### Table of mean nearest-neighbour distance, formation energy and density for crystals that contain molybdenum

The table below lists the mean nearest-neighbour distance, formation energy and density of 12 crystals that contain molybdenum, all calculated with PBEsol in VASP.

```
crystal    structure  mean nearest-neighbour distance (Å)  formation energy (eV/atom)  density (g/cm³)
TaCo6Mo        P-6m2                                 2.45                       -0.19            11.61
V3Mo2N5         R-3m                                 2.06                       -0.84             7.62
Zr2VMo2N5        R3m                                 2.14                       -1.11             7.89
WMoSbAsP2         Pm                                 2.42                       -0.21             8.91
LiMo2O4       spinel                                 1.88                       -1.87             6.14
Na2MoSiO6        R-3                                 1.92                       -2.25             4.46
NbMoN2            Cm                                 2.17                       -0.95             8.83
NbMoN2          P321                                 2.04                       -0.89             8.24
TiNbMoN3        P3m1                                 2.13                       -1.17             7.81
HfNb2MoN4       Pmm2                                 2.18                       -1.31            10.25
ReMoO6        P4/nmm                                 1.84                       -1.83             5.81
Hf2MoSi6      I4/mmm                                 2.63                       -0.49             7.71
```

Of all the crystals here, Na2MoSiO6 has the lowest formation energy, -2.25 eV/atom, and TaCo6Mo the highest, -0.19 eV/atom. On the whole, mean nearest-neighbour distance goes up with formation energy: where the formation energy is higher, the mean nearest-neighbour distance tends to be larger too. Compare V3Mo2N5 and HfNb2MoN4: V3Mo2N5 has a formation energy of -0.84 eV/atom and HfNb2MoN4 one of -1.31 eV/atom, so V3Mo2N5 has the higher formation energy. Its mean nearest-neighbour distance is smaller, though: 2.06 Å for V3Mo2N5, 2.18 Å for HfNb2MoN4. For the 3 crystals that contain oxygen, the formation energy averages -1.98 eV/atom. The others average -0.80 eV/atom.